## Distance to the site's neighbours, substitution energy and change in volume per atom of point defects in crystals that contain gallium

Take 12 point defects in crystals that contain gallium. Their distance to the site's neighbours, substitution energy and change in volume per atom, as listed below, were obtained from LDA calculations in Quantum ESPRESSO 7.5.

| crystal | crystal structure | defect | mean distance to neighbours (Å) | substitution energy (eV) | change in volume (%) |
|---|---|---|---|---|---|
| GaInO3 | P6_3/mmc | Sn-doped, cell of 30 atoms | 2.1027 | 0.904 | 1.24 |
| GaAl3As4 | R3m | Pb-doped, cell of 32 atoms | 2.6911 | 2.091 | 2.53 |
| GaInN2 | P3m1 | Zn-doped, cell of 36 atoms | 1.9877 | 0.932 | -1.70 |
| GaAlN2 | P3m1 | Ge-doped, cell of 36 atoms | 1.8987 | 2.741 | 1.11 |
| MgGa2O4 | spinel | Bi-doped, cell of 28 atoms | 2.1951 | 7.137 | 6.68 |
| GaCuSe2 | I-42d | Pb-doped, cell of 32 atoms | 2.7357 | 1.512 | 2.90 |
| Al4Ga2As5P | P3m1 | Te-doped, cell of 36 atoms | 2.6769 | 1.029 | 2.00 |
| GaIn5P6 | Pm | Ge-doped, cell of 24 atoms | 2.3887 | 0.998 | -0.81 |
| AlGaIn2As4 | R3m | Si-doped, cell of 32 atoms | 2.4308 | 1.148 | 0.25 |
| GaIn5As3P3 | P3m1 | Sn-doped, cell of 48 atoms | 2.5613 | 0.752 | 0.42 |
| GaIn2AsP2 | P3m1 | Pb-doped, cell of 24 atoms | 2.6988 | 1.527 | 3.61 |
| GaN | Cmc2_1 | Al-doped, +1.2% biaxial strain in the (11-20) plane, cell of 32 atoms | 1.8966 | -1.798 | -0.21 |

Bi-doped MgGa2O4 has the highest substitution energy here, 7.137 eV. Al-doped GaN has the lowest, -1.798 eV. Put the substitution energy next to the change in volume per atom. Where the substitution energy is higher, the change in volume per atom is mostly larger as well. Not every pair follows this. For Ge-doped GaAlN2, the substitution energy is 2.741 eV, above the 1.512 eV of Pb-doped GaCuSe2. But the change in volume per atom of Ge-doped GaAlN2 is 1.11 %, which is smaller than the 2.90 % of Pb-doped GaCuSe2. Here is another exception. Ge-doped GaIn5P6 has the higher substitution energy, 0.998 eV against 0.752 eV for Sn-doped GaIn5As3P3. Still, its change in volume per atom is smaller: -0.81 % against 0.42 %.